# Calculated band gaps for crystals of space group P-3m1

Here we compare band gaps for 10 crystals of space group P-3m1. The values come from calculations with LDA (VWN), run in FLEUR MaX-R8.1. Structure relaxation was done separately, with rVV10. The mean atomic mass is not a calculated result. It follows from the formula. Band gaps calculated with LDA (VWN) are usually smaller than measured ones.

<table>
<tr><th>crystal</th><th>band gap (eV)</th><th>mean atomic mass (u)</th></tr>
<tr><td>Sc2Ge2O5</td><td>1.0</td><td>35.0</td></tr>
<tr><td>Ti2CCl2</td><td>0.0</td><td>35.7</td></tr>
<tr><td>Co2CCl2</td><td>0.0</td><td>40.2</td></tr>
<tr><td>Sc2Ge2S5</td><td>0.9</td><td>43.9</td></tr>
<tr><td>Ga2CCl2</td><td>0.0</td><td>44.5</td></tr>
<tr><td>Sc2Ge2Se5</td><td>0.8</td><td>70.0</td></tr>
<tr><td>Hf3MoS8</td><td>0.0</td><td>74.0</td></tr>
<tr><td>ZrSn3Se8</td><td>0.2</td><td>89.9</td></tr>
<tr><td>Sc2Ge2Te5</td><td>0.7</td><td>97.0</td></tr>
<tr><td>WTeSe</td><td>0.6</td><td>130.1</td></tr>
</table>

No clear link between band gap and mean atomic mass appears here.